This table covers effective electron mass, formation energy and band gap for 7 crystals that contain selenium. The numbers come from calculations. They were run in VASP 6.6.1 with r2SCAN+rVV10. One column is not computed: the mean atomic mass. It is taken from the formula.

```
crystal     structure  mean atomic mass (u)  electron mass (mₑ)  formation energy (eV/atom)  band gap (eV)
Ge3Te2Se         P3m1                    92               0.217                     −0.0809          0.566
Ge7SnSe8           Cm                    79               0.244                     −0.2419          1.009
Bi3SbTe5Se         Cm                   147               0.139                     −0.2500          0.497
GeBiSbSe4         R3m                   103               1.002                     −0.2860          0.313
WMoTe2SeS        P3m1                   108               0.861                     −0.4655          0.575
Sn3SeS5          P3m1                    66               0.423                     −0.5663          1.128
In8TeSe6S        P3m1                    97               0.119                     −0.6236          0.678
```

Compare the effective electron mass with the band gap. No clear pattern appears. The top value of the effective electron mass belongs to GeBiSbSe4: 1.002 mₑ. The bottom value belongs to In8TeSe6S: 0.119 mₑ.